Given: the bulk modulus and transverse speed of sound of 10 crystals of three elements, as calculated with Stillinger-Weber in LAMMPS 22 Jul 2025.

| crystal | structure | bulk modulus (GPa) | transverse speed of sound (km/s) |
|---|---|---|---|
| ZnCd6S7 | Cm | 62 | 2.853 |
| Zn3TeS2 | Cmc2_1 | 86 | 2.722 |
| Zn5SeS4 | Imm2 | 82 | 2.547 |
| Zn6TeSe5 | P3m1 | 73 | 2.417 |
| Zn6Se5S | P3m1 | 69 | 2.402 |
| Zn7Se6S | Imm2 | 69 | 2.398 |
| Zn4Te3S | Cc | 75 | 2.294 |
| Cd4TeSe3 | Pmm2 | 50 | 2.175 |
| Cd4HgSe5 | P6_3mc | 53 | 2.132 |
| Hg3Te2S | I-4m2 | 49 | 1.418 |

At 2.853 km/s, the transverse speed of sound of ZnCd6S7 is the highest. At 1.418 km/s, that of Hg3Te2S is the lowest. Where the transverse speed of sound is higher, the bulk modulus tends to be higher as well. Compare ZnCd6S7 and Zn4Te3S: ZnCd6S7 has the higher transverse speed of sound (2.853 km/s, 2.294 km/s), but the lower bulk modulus (62 GPa, 75 GPa).